### Ionisation energy, mean nearest-neighbour distance, band gap and electron affinity of sheets that contain tellurium

Here are the ionisation energy, mean nearest-neighbour distance, band gap and electron affinity of 7 sheets that contain tellurium, as obtained from RPBE+D3 calculations with VASP.

\begin{tabular}{lrrrrr}
\hline
crystal & form & ionisation energy (eV) & mean nearest-neighbour distance (Å) & band gap (eV) & electron affinity (eV) \\
\hline
As2Te3 & single layer & 4.69 & 2.7324 & 0.577 & 4.1 \\
BiSbTe3 & single layer & 5.09 & 3.0789 & 0.805 & 4.3 \\
Bi2Te3 & turned 180°, Te over Te & 5.21 & 3.1206 & 0.902 & 4.3 \\
Bi2Sb2Te3Se3 & single layer & 5.26 & 2.9251 & 0.745 & 4.5 \\
Bi2Sb2Te3SeS2 & single layer & 5.27 & 2.8409 & 0.699 & 4.6 \\
Bi2Sb2Te3S3 & single layer & 5.32 & 2.8303 & 0.741 & 4.6 \\
BiSbTeSe2 & single layer & 5.56 & 2.9245 & 0.902 & 4.7 \\
\hline
\end{tabular}

As2Te3 sits at the low end with an ionisation energy of 4.69 eV, and BiSbTeSe2 at the high end with 5.56 eV. There is a tendency for the electron affinity to be larger where the ionisation energy is higher. The 3 crystals that contain selenium have a mean ionisation energy of 5.36 eV, against 5.08 eV for the rest.